The following values of band gap, density and mean nearest-neighbour distance were obtained from RPBE calculations in VASP 6.6.1 for 17 crystals that contain lead. Unlike the other columns, the mean atomic mass is not calculated but taken from the formula.

| crystal | structure | mean atomic mass (u) | band gap (eV) | density (g/cm³) | mean nearest-neighbour distance (Å) |
|---|---|---|---|---|---|
| Si2PbN4 | I-42d | 46 | 0.63 | 6.14 | 1.8239 |
| HfAl2PbO6 | P4/mmm | 54 | 2.22 | 8.36 | 2.0122 |
| ZrHfPb2O6 | R3m | 78 | 3.16 | 8.50 | 2.1356 |
| Ni3SnPbS2 | R-3m | 81 | 0.00 | 7.30 | 2.3870 |
| PbF2 | fluorite | 82 | 4.52 | 7.40 | 2.6138 |
| Si3Sn2Pb3 | P3m1 | 118 | 0.00 | 5.88 | 2.7218 |
| Ge2SnPb | R3m | 118 | 0.00 | 5.93 | 2.7514 |
| BaCa2PbO | P4/mmm | 88 | 0.00 | 5.14 | 2.8000 |
| HgPbSe2 | P3m1 | 141 | 0.32 | 6.30 | 2.8265 |
| CsPbIF2 | Pmmm | 101 | 2.97 | 4.88 | 2.8964 |
| MgPbSe2 | P4/mmm | 97 | 0.00 | 6.01 | 2.9937 |
| Pb2TeSe | P3m1 | 155 | 1.35 | 5.98 | 3.0323 |
| Pb7Se3S4 | R3m | 130 | 0.66 | 7.33 | 3.0723 |
| Pb7Se3S4 | R-3m | 130 | 0.66 | 7.33 | 3.0749 |
| BaCa2PbSe | P4/mmm | 101 | 0.00 | 4.17 | 3.1249 |
| PbSe | rock salt | 143 | 0.61 | 7.68 | 3.1396 |
| BaPbTeSe | R3m | 138 | 1.69 | 5.98 | 3.3032 |

As a general tendency, the mean nearest-neighbour distance is larger where the mean atomic mass is higher. An exception is found in HgPbSe2 and BaCa2PbSe: although the mean atomic mass of HgPbSe2 is higher (141 u against 101 u), its mean nearest-neighbour distance is smaller than that of BaCa2PbSe (2.8265 Å against 3.1249 Å).